**Crystals of three elements, calculated elastic constant C11 and estimated Vickers hardness**

For 10 crystals of three elements we calculated the elastic constant C11 and estimated Vickers hardness with PET-OMAD-S in UPET 0.3.1. The values are set out in the following table.

```
crystal	C11 (GPa)	estimated Vickers hardness (GPa)
GaAlSb2 (I-42d)	73.4	4
Ga3Sb2As (P3m1)	93.5	4
Ga3InAs4 (P-4m2)	109.1	5
Ga3SbP2 (I-4m2)	119.6	5
Ge9Sn4C3 (P3m1)	117.6	5
GaBSb2 (P-4m2)	125.2	6
Al4AsP3 (P-43m)	114.4	6
AlGa4P5 (I-4m2)	146.7	7
GaIn3N4 (P-43m)	188.3	9
Si7SnC8 (F-43m)	334.8	22
```

A higher elastic constant C11 tends to go with a higher estimated Vickers hardness, although not in every case. Compare Ga3SbP2 with Al4AsP3: elastic constant C11 119.6 GPa against 114.4 GPa, estimated Vickers hardness 5 GPa against 6 GPa. Here the higher elastic constant C11 comes with a lower estimated Vickers hardness, contrary to the tendency. For elastic constant C11, the extremes are Si7SnC8 at 334.8 GPa and GaAlSb2 at 73.4 GPa, the former being the highest and the latter the lowest in the table.